**Computed Debye temperature and Young's modulus of crystals that contain silver**

For 9 crystals that contain silver we calculated the Debye temperature and Young's modulus with r2SCAN in the unnamed plane-wave code, and the table collects the results. The mean atomic mass is just the formula's atomic masses averaged, so it is not an output of the calculations.

| crystal | structure | elastic Debye temperature (K) | mean atomic mass (u) | Young's modulus (GPa) |
|---|---|---|---|---|
| AgSi2P3 | Cm | 435.8 | 42.83 | 118 |
| Ga2Ag2TeSe3 | Fmm2 | 197.5 | 89.96 | 47 |
| Cu3Ag3Sn2 | P-6m2 | 245.3 | 93.96 | 89 |
| ZnAg2SnS4 | I-42m | 228.9 | 66.01 | 49 |
| Ag2HgSnTe3S | Cc | 152.4 | 118.74 | 35 |
| CdAg2PbTeS3 | Cm | 164.3 | 94.89 | 35 |
| Sc2Ag2TeSe3 | Fmm2 | 143.4 | 83.77 | 23 |
| Al2CoAg | Heusler | 376.4 | 55.19 | 131 |
| YAgGe | P-62m | 336.9 | 89.80 | 140 |

- If you scan the Young's modulus column, the top value belongs to YAgGe with 140 GPa and the bottom value to Sc2Ag2TeSe3 with 23 GPa.
- The Debye temperature and the Young's modulus mostly go up together here. Where the Debye temperature is higher, the Young's modulus is usually higher too.
- AgSi2P3 and YAgGe go against the trend. AgSi2P3 has the higher Debye temperature of the two (435.8 K versus 336.9 K), but its Young's modulus of 118 GPa is lower than the 140 GPa we get for YAgGe.
- Averaged over the 4 crystals that contain tellurium, the Young's modulus is 35 GPa. Over the remaining crystals it is 105 GPa.